Density, elastic constant C44, elastic constant C11 and elastic constant C13 for crystals of space group P4mm

Below are the density, elastic constant C44, elastic constant C11 and elastic constant C13 of 13 crystals of space group P4mm, each obtained from a MACE-MPA-0 calculation in MACE.

```
crystal     density (g/cm³)  C44 (GPa)  C11 (GPa)  C13 (GPa)
Ba2ZrHfP4               4.8        9.8         15       27.8
NaLiFe2Sb2              5.2        8.1         47       29.1
Na2Mn2BiAs              5.2       15.2         52       19.8
SrZrAl4Pd4              6.3       25.3        119       86.7
MnAlCdCu                7.2       68.3        145       89.4
AlGaAu                  8.7       18.6         67       70.8
FeCoNiPt               11.9      105.1        137      170.8
Hf3MoC2N2              12.1      122.9        501      157.3
Cu2AgPt                12.4       68.6        214      123.7
Pt2SiGe                13.3       50.9        232      125.4
MnFeNi3Pt3             13.5      118.5        300      169.8
Fe2Ni3Pt3              13.7      124.2        318      182.7
Co3Au3Ru2              13.8       63.9        220      149.4
```

The highest density belongs to Co3Au3Ru2, at 13.8 g/cm³. The lowest density belongs to Ba2ZrHfP4, at 4.8 g/cm³. In most cases, the density is higher where the elastic constant C11 is higher. Hf3MoC2N2 has a higher elastic constant C11 than Co3Au3Ru2 (501 GPa against 220 GPa). Its density is nevertheless lower: 12.1 g/cm³ against 13.8 g/cm³. The mean density is 13.0 g/cm³ among the 5 crystals that contain platinum and 7.9 g/cm³ among the others.